The table below covers 9 crystals of space group Imm2 that contain phosphorus. For each one it gives the maximum zone-centre phonon frequency without LO shift, formation energy and minimum optical phonon frequency as I computed them with LDA in CP2K.

| crystal | max. phonon at Γ, no LO shift (cm⁻¹) | formation energy (eV/atom) | min. optical phonon at Γ (cm⁻¹) |
|---|---|---|---|
| In3BiAsP | 287.99 | -0.0933 | 31.4 |
| GaIn2P3 | 371.39 | -0.2768 | 67.2 |
| Al3P2N | 665.98 | -0.8530 | 141.7 |
| In3As2P | 315.14 | -0.2104 | 52.6 |
| Al3AsP2 | 440.25 | -0.5877 | 110.5 |
| Al3BiAsP | 401.03 | -0.3071 | 59.0 |
| Ga3BiAsP | 331.97 | -0.1757 | 48.3 |
| Al4GaP5 | 455.94 | -0.5947 | 89.4 |
| GaIn2SbP2 | 355.39 | -0.2108 | 60.5 |

Crystals with a higher maximum zone-centre phonon frequency without LO shift mostly have a lower formation energy, though not in every case. It doesn't hold for every pair. For Ga3BiAsP I get a maximum zone-centre phonon frequency without LO shift of 331.97 cm⁻¹ and a formation energy of -0.1757 eV/atom, for In3As2P a maximum zone-centre phonon frequency without LO shift of 315.14 cm⁻¹ and a formation energy of -0.2104 eV/atom, so Ga3BiAsP has the higher maximum zone-centre phonon frequency without LO shift but its formation energy is higher.